**Comparing electron affinity, ionisation energy and minimum direct gap across films with (11-20) faces**

The table lists the electron affinity, ionisation energy and minimum direct gap of 12 films with (11-20) faces. We calculate all values with optB88-vdW in CP2K 2026.2. The crystal structures come from an earlier relaxation with r2SCAN.

\begin{tabular}{lrrrrr}
\hline
crystal & crystal structure & film & electron affinity (eV) & ionisation energy (eV) & minimum direct gap (eV) \\
\hline
Al2GaAsP2(11-20) & P3m1 & 3.9 Å & 3.844 & 6.0 & 2.3 \\
ZnCd4Te5(11-20) & R3m & 4.5 Å & 3.365 & 5.5 & 2.2 \\
ZnHgSeS(11-20) & P3m1 & 6.1 Å & 4.466 & 6.1 & 1.6 \\
CdSnAs2(11-20) & R-3m & 4.0 Å & 4.072 & 5.3 & 1.5 \\
InBP2(11-20) & R3m & 3.6 Å & 4.288 & 5.5 & 1.3 \\
GaInAs2(11-20) & R3m & 8.3 Å & 4.152 & 5.1 & 0.9 \\
SnPb4Te5(11-20) & R-3m & 9.1 Å & 3.953 & 4.8 & 0.9 \\
Sr2Au2AsP(11-20) & P-6m2 & 4.4 Å & 3.207 & 3.9 & 0.7 \\
GaCuO2(11-20) & R-3m & 8.9 Å & 4.355 & 4.9 & 0.6 \\
TaSiC2(11-20) & R3m & 6.4 Å & 4.322 & 4.5 & 0.4 \\
BaAgAs(11-20) & P6\_3/mmc & 9.0 Å & 3.154 & 3.5 & 0.3 \\
Sc3AlN4(11-20) & R-3m & 7.7 Å & 3.381 & 3.7 & 0.3 \\
\hline
\end{tabular}

As a rule, the table shows a larger minimum direct gap for crystals whose ionisation energy is higher. Compared with Al2GaAsP2(11-20), ZnHgSeS(11-20) goes against the trend. It has a higher ionisation energy, 6.1 eV instead of 6.0 eV, and still its minimum direct gap of 1.6 eV is smaller than the 2.3 eV of Al2GaAsP2(11-20).